Computed volume per atom, density and density of states near the Fermi level for crystals of space group R-3m

Below are 11 crystals of space group R-3m with their volume per atom, density and density of states near the Fermi level. The values come from calculations with PBEsol, run in Quantum ESPRESSO. Unlike the other values, the mean atomic mass follows directly from the formula.

```
crystal    volume per atom (Å³)  density (g/cm³)  mean atomic mass (u)  DOS within 0.2 eV of the Fermi level (states/eV per atom)
Al4Cd                      17.4            4.211                 44.07                                                       0.43
V3BiSb                     17.7            9.072                 96.71                                                       1.08
Zr2Hf2VN5                  11.0            9.989                 66.04                                                       0.40
NaCdO2                     12.8            5.446                 41.85                                                       1.39
Zr3NbC4                    12.2            7.032                 51.83                                                       0.27
Hf4TiC5                    11.8           11.564                 82.19                                                       0.15
Y2C                        22.3            4.721                 63.27                                                       0.92
ZrNb3N4                    10.8            8.197                 53.25                                                       0.44
Zn4AgPd3                   14.4            9.959                 86.08                                                       0.37
Ta2V2WC5                   10.0           11.803                 70.77                                                       0.50
Au6HgSn                    18.2           17.154                187.64                                                       0.28
```

The mean atomic mass and the density tend to go together. A higher mean atomic mass usually comes with a higher density. This does not hold for V3BiSb and Ta2V2WC5. V3BiSb has the higher mean atomic mass of the two, 96.71 u against 70.77 u. Its density of 9.072 g/cm³ is lower than the 11.803 g/cm³ of Ta2V2WC5.

Density is mean atomic mass over volume per atom. The atoms of V3BiSb are heavier than those of Ta2V2WC5. But the volume per atom is 17.7 Å³, against 10.0 Å³. So V3BiSb is the less dense of the two. At 17.154 g/cm³, the density of Au6HgSn is the highest here. The density of Al4Cd, 4.211 g/cm³, is the lowest.